### Calculated density of states near the Fermi level and Fermi velocity of crystals that contain copper

Calculations with WC in GPAW gave the density of states near the Fermi level and Fermi velocity of 11 crystals that contain copper, which are collected in the table below. Relaxation of the crystal structures had been carried out beforehand with PBEsol. The mean atomic mass given in the table was not a result of the calculations but followed from the chemical formula.

| crystal | mean atomic mass (u) | DOS within 0.2 eV of the Fermi level (states/eV per atom) | mean Fermi velocity (×10⁵ m/s) |
|---|---|---|---|
| AlCo2Cu (P4/mmm) | 52.1 | 1.22 | 1.923 |
| AlCuRu (I4mm) | 63.9 | 0.98 | 2.947 |
| GaCuRu (I4mm) | 78.1 | 0.96 | 2.984 |
| AlCoCu2 (P4mm) | 53.3 | 0.53 | 3.463 |
| MgCuSe2 (P-6m2) | 61.4 | 0.46 | 3.626 |
| ZrHfCu (I4mm) | 111.1 | 0.54 | 4.077 |
| MnAl2Cu (P4/mmm) | 43.1 | 0.45 | 4.301 |
| YCu (CsCl type) | 76.2 | 0.59 | 5.735 |
| Cu3Pt (Imm2) | 96.4 | 0.40 | 6.309 |
| LuInCu2 (Heusler) | 104.2 | 0.33 | 7.256 |
| GaCdCu (Pmmm) | 81.9 | 0.31 | 10.731 |

No crystal in the table exceeded GaCdCu in Fermi velocity (10.731 ×10⁵ m/s), and none fell below AlCo2Cu (1.923 ×10⁵ m/s). The table showed a tendency for the Fermi velocity to be lower in crystals where the density of states near the Fermi level was higher. One exception was YCu, whose density of states near the Fermi level of 0.59 states/eV per atom was higher than the 0.46 states/eV per atom of MgCuSe2, while its Fermi velocity, 5.735 ×10⁵ m/s, was higher than that of MgCuSe2, 3.626 ×10⁵ m/s. A mean Fermi velocity of 3.159 ×10⁵ m/s was found for the 4 crystals that contain aluminium, against 5.817 ×10⁵ m/s for the rest.